Calculated formation energy, density and lattice parameter a of crystals of space group Pmc2_1 that contain boron

Using VASP with PBEsol, we calculated the formation energy, density and lattice parameter a of 6 crystals of space group Pmc2_1 that contain boron. The table summarizes the values. Unlike the other columns, the mean atomic mass comes from the formula alone, not from the calculations.

```json
[
  {"crystal": "FePtB2", "formation energy (eV/atom)": -0.1756, "density (g/cm³)": 12.45, "mean atomic mass (u)": 68.1, "a (Å)": 3.18},
  {"crystal": "FePdB2", "formation energy (eV/atom)": -0.1968, "density (g/cm³)": 8.57, "mean atomic mass (u)": 46.0, "a (Å)": 3.07},
  {"crystal": "Fe2CoNiB4", "formation energy (eV/atom)": -0.4369, "density (g/cm³)": 7.36, "mean atomic mass (u)": 34.1, "a (Å)": 3.01},
  {"crystal": "LaLuB8", "formation energy (eV/atom)": -0.5791, "density (g/cm³)": 6.47, "mean atomic mass (u)": 40.0, "a (Å)": 4.05},
  {"crystal": "ScNbB2", "formation energy (eV/atom)": -0.6509, "density (g/cm³)": 5.53, "mean atomic mass (u)": 39.9, "a (Å)": 3.14},
  {"crystal": "GaBPN", "formation energy (eV/atom)": -0.3763, "density (g/cm³)": 4.45, "mean atomic mass (u)": 31.4, "a (Å)": 3.22}
]
```

The highest formation energy in the table belongs to FePtB2 (−0.1756 eV/atom), and the lowest belongs to ScNbB2 (−0.6509 eV/atom). In most cases, a higher density goes together with a higher formation energy. Compare LaLuB8 and GaBPN: the density is higher for LaLuB8 (6.47 g/cm³ as opposed to 4.45 g/cm³), yet the formation energy of LaLuB8 is lower, at −0.5791 eV/atom against −0.3763 eV/atom. The 3 crystals that contain iron have a mean formation energy of −0.2698 eV/atom. For the others, the mean is −0.5354 eV/atom.